# Computed values of maximum atomic spin moment and density of states near the Fermi level for crystals of two elements

The maximum atomic spin moment and density of states near the Fermi level of 12 crystals of two elements were calculated with TPSS by means of VASP 6.6.1. The values are reported in the table below. The crystal structures had been relaxed beforehand with PBEsol.

```
crystal   structure  max. spin moment of an atom (μB)  DOS within 0.2 eV of the Fermi level (states/eV per atom)
CoRu           R-3m                              1.01                                                      1.291
CoCu2     CdI2 type                              1.53                                                      0.640
CoCu        WC type                              1.56                                                      0.755
CoAg2     CdI2 type                              1.80                                                      0.708
CoRh           R-3m                              1.82                                                      1.408
CoRh        WC type                              1.88                                                      1.070
CrSb2          Pnnm                              2.07                                                      0.517
MnCo3    Cu3Au type                              2.28                                                      1.319
Fe3Pt2       I4/mmm                              2.76                                                      0.822
Mn2Cu3         C2/m                              3.15                                                      0.678
MnNi3    Cu3Au type                              3.16                                                      0.883
GdNi5        P6/mmm                              6.68                                                      0.954
```

No clear relation between the density of states near the Fermi level and the maximum atomic spin moment can be discerned in this table. When the 7 crystals that contain cobalt are taken separately, their maximum atomic spin moments average 1.70 μB. The other crystals average 3.56 μB. The maximum atomic spin moment ranges from 1.01 μB for CoRu to 6.68 μB for GdNi5.